Calculated band gap, density and volume per atom of crystals that contain oxygen

Below are the band gap, density and volume per atom of 13 crystals that contain oxygen. They were calculated, not measured. The method was RPBE+D3, and the program was VASP. The mean atomic mass is not a result of the calculations. It follows from the formula.

| crystal | mean atomic mass (u) | band gap (eV) | density (g/cm³) | volume per atom (Å³) |
|---|---|---|---|---|
| SiGeO4 (C2) | 27.5 | 3.854 | 2.9 | 15.9 |
| SnSiO4 (C2) | 35.1 | 2.588 | 3.3 | 17.8 |
| SnO2 (P6_222) | 50.2 | 1.859 | 3.6 | 23.3 |
| SnO2 (C222_1) | 50.2 | 2.074 | 3.7 | 22.3 |
| SiO2 (rutile) | 20.0 | 5.164 | 4.2 | 8.0 |
| SnO2 (P3_221) | 50.2 | 1.830 | 4.8 | 17.4 |
| Al2GaInO6 (R3) | 33.5 | 2.966 | 5.2 | 10.6 |
| AlInO3 (R3) | 38.0 | 2.288 | 5.7 | 11.1 |
| LaAlO3 (cubic perovskite) | 42.8 | 3.561 | 6.4 | 11.1 |
| In2O3 (R3m) | 55.5 | 0.523 | 6.5 | 14.1 |
| BaSnO3 (cubic perovskite) | 60.8 | 0.264 | 6.8 | 14.8 |
| In2O3 (R-3c) | 55.5 | 0.990 | 6.9 | 13.4 |
| BiClO (P4/nmm) | 86.8 | 2.642 | 7.4 | 19.6 |

The band gap and the mean atomic mass tend to move in opposite directions. This holds for most entries. BiClO does not fit this pattern when set beside SnO2 (P3_221). Its band gap is larger, 2.642 eV against 1.830 eV. Its mean atomic mass is higher, 86.8 u against 50.2 u. The 3 crystals that contain silicon have a mean band gap of 3.869 eV. The others have a mean of 1.900 eV. Sorted by band gap, the table starts with BaSnO3 at 0.264 eV. It ends with SiO2 at 5.164 eV.

The band gaps here come from RPBE+D3. They are usually smaller than measured band gaps.